We calculated the effective hole mass and mean nearest-neighbour distance of 7 crystals of space group P6_3mc that contain carbon. The method was PBE, and the program was CP2K. The calculations do not give the mean atomic mass. We obtain it from the formula.

| crystal | hole mass (mₑ) | mean atomic mass (u) | mean nearest-neighbour distance (Å) |
|---|---|---|---|
| TaGaC2 | 3.6 | 69 | 2.030 |
| LiCSN | 1.7 | 16 | 1.497 |
| TaInC2 | 1.3 | 80 | 2.062 |
| HfC | 1.0 | 95 | 2.154 |
| NbGaC2 | 0.7 | 47 | 2.036 |
| SiC | 0.6 | 20 | 1.890 |
| VInC2 | 0.4 | 47 | 1.966 |

The effective hole mass is largest for TaGaC2 (3.6 mₑ) and smallest for VInC2 (0.4 mₑ). Knowing the mean atomic mass of a crystal here does not tell us much about its effective hole mass.